Crystals with the half-Heusler structure that contain antimony and their calculated minimum direct gaps

In a series of Elk calculations with WC, the minimum direct gaps were determined for 10 crystals with the half-Heusler structure that contain antimony, and the table summarizes the outcome. The geometries entering the calculations had been obtained earlier by relaxation with PBEsol. No calculation was needed for the mean atomic mass, which is obtained directly from the chemical formula.

| crystal | minimum direct gap (eV) | mean atomic mass (u) |
|---|---|---|
| LiMgSb | 1.726 | 51.0 |
| ScNiSb | 1.276 | 75.1 |
| VFeSb | 0.982 | 76.2 |
| TiCoSb | 1.803 | 76.2 |
| YNiSb | 1.271 | 89.8 |
| ZrCoSb | 1.771 | 90.6 |
| ScPdSb | 1.180 | 91.0 |
| LuNiSb | 1.218 | 118.5 |
| LuPdSb | 0.663 | 134.4 |
| YPtSb | 0.322 | 135.2 |

- On the whole, the mean atomic mass is lower where the minimum direct gap is larger, even if not every pair of crystals follows this pattern.
- One pair that departs from this trend is ZrCoSb and VFeSb. Although the minimum direct gap of ZrCoSb is larger (1.771 eV compared with 0.982 eV), its mean atomic mass of 90.6 u is higher than the 76.2 u found for VFeSb.
- The minimum direct gap of TiCoSb, 1.803 eV, is the largest in the set, whereas that of YPtSb, 0.322 eV, is the smallest.